This memo covers 8 crystals that contain silicon. Their basal-plane product of resistivity and mean free path, formation energy, minimum optical phonon frequency and bulk modulus were calculated with the unnamed code using PBEsol, and the results are tabulated below.

```json
[
  {"crystal": "NaCdSi (P4/nmm)", "basal-plane product of resistivity and mean free path (×10⁻¹⁶ Ω m²)": 13.348, "formation energy (eV/atom)": 0.10, "min. optical phonon at Γ (cm⁻¹)": 84.18, "bulk modulus (GPa)": 36.4},
  {"crystal": "HfWSi (P3m1)", "basal-plane product of resistivity and mean free path (×10⁻¹⁶ Ω m²)": 15.050, "formation energy (eV/atom)": 0.02, "min. optical phonon at Γ (cm⁻¹)": 110.33, "bulk modulus (GPa)": 165.3},
  {"crystal": "NbSiC (P4/nmm)", "basal-plane product of resistivity and mean free path (×10⁻¹⁶ Ω m²)": 8.395, "formation energy (eV/atom)": -0.16, "min. optical phonon at Γ (cm⁻¹)": 113.75, "bulk modulus (GPa)": 201.9},
  {"crystal": "SrSi2Sn2 (P-3m1)", "basal-plane product of resistivity and mean free path (×10⁻¹⁶ Ω m²)": 19.867, "formation energy (eV/atom)": -0.16, "min. optical phonon at Γ (cm⁻¹)": 86.20, "bulk modulus (GPa)": 45.0},
  {"crystal": "Mo2Si3Ge (P4mm)", "basal-plane product of resistivity and mean free path (×10⁻¹⁶ Ω m²)": 61.647, "formation energy (eV/atom)": -0.50, "min. optical phonon at Γ (cm⁻¹)": 164.65, "bulk modulus (GPa)": 208.3},
  {"crystal": "NiRuSi2 (P4mm)", "basal-plane product of resistivity and mean free path (×10⁻¹⁶ Ω m²)": 21.331, "formation energy (eV/atom)": -0.56, "min. optical phonon at Γ (cm⁻¹)": 161.85, "bulk modulus (GPa)": 215.5},
  {"crystal": "Hf2TiSi3 (P-3m1)", "basal-plane product of resistivity and mean free path (×10⁻¹⁶ Ω m²)": 47.162, "formation energy (eV/atom)": -0.56, "min. optical phonon at Γ (cm⁻¹)": 112.08, "bulk modulus (GPa)": 122.1},
  {"crystal": "Ni2Pd2SiGe (P4mm)", "basal-plane product of resistivity and mean free path (×10⁻¹⁶ Ω m²)": 24.793, "formation energy (eV/atom)": -0.62, "min. optical phonon at Γ (cm⁻¹)": 115.58, "bulk modulus (GPa)": 196.2}
]
```

The largest basal-plane product of resistivity and mean free path belongs to Mo2Si3Ge (61.647 ×10⁻¹⁶ Ω m²) and the smallest to NbSiC (8.395 ×10⁻¹⁶ Ω m²). Crystals whose basal-plane product of resistivity and mean free path is larger mostly show a lower formation energy. This does not hold for every pair. Mo2Si3Ge has the larger basal-plane product of resistivity and mean free path (61.647 ×10⁻¹⁶ Ω m² against 24.793 ×10⁻¹⁶ Ω m² for Ni2Pd2SiGe), yet its formation energy is higher: -0.50 eV/atom against -0.62 eV/atom.